Using HSE06 in Quantum ESPRESSO 7.5, we calculated the band gaps of 6 crystals with the fluorite structure, and the results are listed below. Before these calculations, the crystal structures were relaxed with PBEsol. For mean atomic mass, the formula is all that is needed, so this column is not a calculated property.

| crystal | band gap (eV) | mean atomic mass (u) |
|---|---|---|
| SrCl2 | 6.608 | 52.84 |
| MgF2 | 8.613 | 20.77 |
| BaCl2 | 6.896 | 69.41 |
| CaF2 | 9.425 | 26.02 |
| SiO2 | 3.589 | 20.03 |
| SrH2 | 1.668 | 29.88 |

The largest band gap in the table belongs to CaF2 (9.425 eV). The smallest band gap belongs to SrH2 (1.668 eV). In this table, mean atomic mass and band gap show no clear relation to each other.